Calculated c-axis product of resistivity and mean free path, Fermi velocity, basal-plane Drude plasma energy and electron mean free path at 300 K of crystals of two elements

Each of the 15 crystals of two elements in the table was calculated with r2SCAN using the unnamed plane-wave code, and the columns give their c-axis product of resistivity and mean free path, Fermi velocity, basal-plane Drude plasma energy and electron mean free path at 300 K.

| crystal | structure | c-axis product of resistivity and mean free path (×10⁻¹⁶ Ω m²) | mean Fermi velocity (×10⁵ m/s) | basal-plane Drude plasma energy (eV) | electron mean free path at 300 K (nm) |
|---|---|---|---|---|---|
| CuO | P4_2/mmc | 8.00 | 2.95 | 3.05 | 3.5 |
| V2Al | I4/mmm | 40.39 | 2.99 | 4.83 | 4.0 |
| Pd3Pt | I4/mmm | 4.77 | 2.65 | 6.89 | 5.5 |
| NbAl | I4_1/amd | 8.31 | 4.72 | 3.79 | 6.0 |
| Nb2Mo | P-3m1 | 5.42 | 5.60 | 8.13 | 7.0 |
| CuRu3 | P-6m2 | 9.60 | 5.22 | 7.34 | 7.0 |
| AuPt2 | I4/mmm | 7.79 | 3.72 | 6.64 | 7.4 |
| PtRu | P4/nmm | 9.70 | 5.65 | 8.37 | 7.5 |
| HfS | NiAs type | 23.33 | 5.26 | 3.87 | 8.0 |
| InAg | WC type | 11.86 | 12.17 | 7.64 | 9.2 |
| Ni3Sn | I4/mmm | 6.08 | 4.13 | 4.39 | 13.6 |
| WMo2 | I4/mmm | 6.70 | 7.52 | 7.95 | 14.0 |
| LiAg | WC type | 10.80 | 10.56 | 8.07 | 15.6 |
| ScAu2 | I4/mmm | 17.22 | 6.04 | 4.78 | 16.8 |
| ZnPt | P4/mmm | 8.06 | 11.95 | 6.82 | 36.4 |

Of the crystals listed, ZnPt has the longest electron mean free path at 300 K, 36.4 nm, and CuO the shortest, 3.5 nm. The Fermi velocity and the electron mean free path at 300 K go roughly hand in hand: a higher Fermi velocity usually comes with a longer electron mean free path at 300 K.

Nb2Mo and Ni3Sn go against this trend. Nb2Mo has the higher Fermi velocity of the two (5.60 ×10⁵ m/s against 4.13 ×10⁵ m/s), yet its electron mean free path at 300 K, 7.0 nm, is shorter than that of Ni3Sn, 13.6 nm. One more exception involves InAg and ScAu2. If we compare the two, the Fermi velocity of InAg is higher, 12.17 ×10⁵ m/s against 6.04 ×10⁵ m/s. Its electron mean free path at 300 K, however, is shorter: 9.2 nm for InAg and 16.8 nm for ScAu2.